Calculations with PBE in VASP 6.6.1 provided the minimum direct gap, density and effective hole mass of the 12 crystals of space group Amm2 collected in the following table.

```json
[
  {"crystal": "AlGaIn6Se8", "minimum direct gap (eV)": 0.6, "density (g/cm³)": 5.009, "hole mass (mₑ)": 0.48},
  {"crystal": "Zr2HfTiSe8", "minimum direct gap (eV)": 0.6, "density (g/cm³)": 4.855, "hole mass (mₑ)": 0.27},
  {"crystal": "Na4Ag2SbAs", "minimum direct gap (eV)": 0.6, "density (g/cm³)": 4.164, "hole mass (mₑ)": 0.41},
  {"crystal": "TiPbSe3", "minimum direct gap (eV)": 0.7, "density (g/cm³)": 5.811, "hole mass (mₑ)": 0.97},
  {"crystal": "Zr3HfS8", "minimum direct gap (eV)": 0.9, "density (g/cm³)": 4.732, "hole mass (mₑ)": 0.39},
  {"crystal": "Sr2HfPbO6", "minimum direct gap (eV)": 1.1, "density (g/cm³)": 7.266, "hole mass (mₑ)": 1.16},
  {"crystal": "KHf2AlS5O", "minimum direct gap (eV)": 1.3, "density (g/cm³)": 4.342, "hole mass (mₑ)": 0.88},
  {"crystal": "YTaPb2O6", "minimum direct gap (eV)": 3.2, "density (g/cm³)": 8.021, "hole mass (mₑ)": 0.77},
  {"crystal": "CsLuTi2O6", "minimum direct gap (eV)": 3.3, "density (g/cm³)": 6.108, "hole mass (mₑ)": 1.87},
  {"crystal": "RbScHf2O6", "minimum direct gap (eV)": 3.6, "density (g/cm³)": 6.831, "hole mass (mₑ)": 1.84},
  {"crystal": "CsScHf2O6", "minimum direct gap (eV)": 3.7, "density (g/cm³)": 7.211, "hole mass (mₑ)": 1.91},
  {"crystal": "KHf2BiO6", "minimum direct gap (eV)": 3.8, "density (g/cm³)": 8.083, "hole mass (mₑ)": 1.81}
]
```

The density ranges from 4.164 g/cm³ for Na4Ag2SbAs to 8.083 g/cm³ for KHf2BiO6. In general, the density tends to be higher where the minimum direct gap is larger.

One deviation concerns KHf2AlS5O and AlGaIn6Se8. The minimum direct gap is larger for KHf2AlS5O, at 1.3 eV against 0.6 eV, but the density of KHf2AlS5O, 4.342 g/cm³, is lower than that of AlGaIn6Se8, 5.009 g/cm³. In the comparison of CsLuTi2O6 with Sr2HfPbO6, the expected relation is again not observed: CsLuTi2O6 shows the larger minimum direct gap (3.3 eV versus 1.1 eV), and yet its density of 6.108 g/cm³ is lower than the value of 7.266 g/cm³ for Sr2HfPbO6. On average, the density is 6.837 g/cm³ for the 7 crystals that contain oxygen and 4.914 g/cm³ for the others.